Calculated values: volumes per atom of crystals of space group R-3m

Calculation setup: MEAM, code LAMMPS. The table gives volumes per atom for 8 crystals of space group R-3m. Mean atomic mass is fixed by composition and is listed for reference, not as a result.

```
crystal  mean atomic mass (u)  volume per atom (Å³)
CaMg                     32.2                 31.93
TiPd                     77.1                 15.64
TiNi                     53.3                 14.14
CoPt                    127.0                 13.62
CoPd                     82.7                 13.16
CrCo3                    57.2                 11.21
FeNi3                    58.0                 11.20
CoNi                     58.8                 11.00
```

The volume per atom of CaMg is the largest in the set (31.93 Å³), and that of CoNi is the smallest (11.00 Å³). Volume per atom and mean atomic mass show no clear relation in this table.